Calculated values of substitution energy, change in volume per atom and density of states near the Fermi level for copper-doped crystals

The table below lists the substitution energy, change in volume per atom and density of states near the Fermi level of 10 copper-doped crystals, which I calculated with PBEsol in VASP.

```
crystal     crystal structure                      defect  substitution energy (eV)  change in volume (%)  DOS within 0.4 eV of the Fermi level (states/eV per atom)
Pt2Si                  I4/mmm  Cu-doped, cell of 24 atoms                     1.195                  −0.4                                                       0.28
MgGaAu                  P-62m  Cu-doped, cell of 27 atoms                     0.623                  −1.8                                                       0.29
MnNiSb           half-Heusler  Cu-doped, cell of 24 atoms                     0.888                   1.3                                                       0.31
Li4NiHg2Sn                R3m  Cu-doped, cell of 32 atoms                    −0.037                   0.7                                                       0.33
ZnAl4Ni                  I422  Cu-doped, cell of 24 atoms                     0.925                   1.1                                                       0.35
Al6Co                  I4/mmm  Cu-doped, cell of 35 atoms                     0.892                   0.7                                                       0.43
LaMg2Al3               P6/mmm  Cu-doped, cell of 36 atoms                    −0.471                  −1.7                                                       0.48
IrRu5                     R32  Cu-doped, cell of 24 atoms                     1.284                  −0.6                                                       0.86
Fe2As                  P4/nmm  Cu-doped, cell of 24 atoms                     0.719                  −0.5                                                       0.99
Zr2Ir                  I4/mcm  Cu-doped, cell of 24 atoms                     1.602                  −1.2                                                       1.16
```

The lowest substitution energy in this set is that of Cu-doped LaMg2Al3 (−0.471 eV), and the highest is that of Cu-doped Zr2Ir (1.602 eV). In this table I see no clear relation between the density of states near the Fermi level and the substitution energy. Each defect is neutral. Atoms added or removed are exchanged with the pure elements, and the energies are given on that basis.